## Density, formation energy and mean nearest-neighbour distance of crystals that contain silicon

Listed below are the density, formation energy and mean nearest-neighbour distance of 10 crystals that contain silicon. All values were obtained from PBE calculations in VASP.

| crystal | density (g/cm³) | formation energy (eV/atom) | mean nearest-neighbour distance (Å) |
|---|---|---|---|
| Y2InPdSi4 (P4/mmm) | 5.634 | −0.3587 | 2.9144 |
| SiGeSnO6 (P2) | 3.297 | −1.8672 | 1.7024 |
| Ta3MoSi4 (Pm) | 10.254 | −0.3631 | 2.5338 |
| Si11Pb (P3m1) | 3.269 | 0.1402 | 2.3868 |
| ZnHgSiTe4 (I-4) | 5.695 | −0.1903 | 2.6177 |
| Si9Sn (R3m) | 2.833 | 0.0730 | 2.3837 |
| Ru6MoSi6 (P6/mmm) | 7.789 | −0.2466 | 2.4266 |
| Zr3HfSi3Ge (Pm) | 7.060 | −0.8720 | 2.6273 |
| Si4GeSnN8 (R3m) | 5.154 | −0.4578 | 1.8816 |
| TiVSi3Ge (C2) | 5.077 | −0.4273 | 2.5283 |

Within this table, the density cannot be inferred from the formation energy. The two show no clear trend.